# The maximum atomic spin moments of crystals of space group Pmmm

For 12 crystals of space group Pmmm, we calculated the maximum atomic spin moments with PBE, using FLEUR. The results are collected in the table that follows. Before these calculations, each structure was relaxed with another method, PBEsol. One column is different in kind: the mean atomic mass is simply worked out from the formula of each crystal.

```
crystal      mean atomic mass (u)  max. spin moment of an atom (μB)
AlFePdRh                       73                               2.9
Mn2Al4CoCu                     43                               2.1
AlFeNiRh                       61                               2.8
MnFe2Ni5Pt4                   103                               3.5
Mn2CoNi                        57                               2.1
Fe2Co3Ni3                      58                               2.7
MnCdTe2                       106                               4.2
MnZnTe2                        94                               4.0
TiMnGa2                        61                               2.5
Fe3CoNi8                       58                               2.8
AlFePtRh                       95                               3.0
Co3W                           90                               1.4
```

There is a general tendency in the table for a higher mean atomic mass to go along with a larger maximum atomic spin moment. One exception is Co3W. Its mean atomic mass of 90 u is higher than the 58 u of Fe3CoNi8, but its maximum atomic spin moment, at 1.4 μB, is smaller than that of Fe3CoNi8, at 2.8 μB. On average, the maximum atomic spin moment is 2.2 μB for the 5 crystals that contain cobalt and 3.3 μB for the remaining ones. In the series AlFeNiRh 2.8 μB, AlFePdRh 2.9 μB, AlFePtRh 3.0 μB, only one element changes, moving down a group of the periodic table, and the maximum atomic spin moment rises at every step.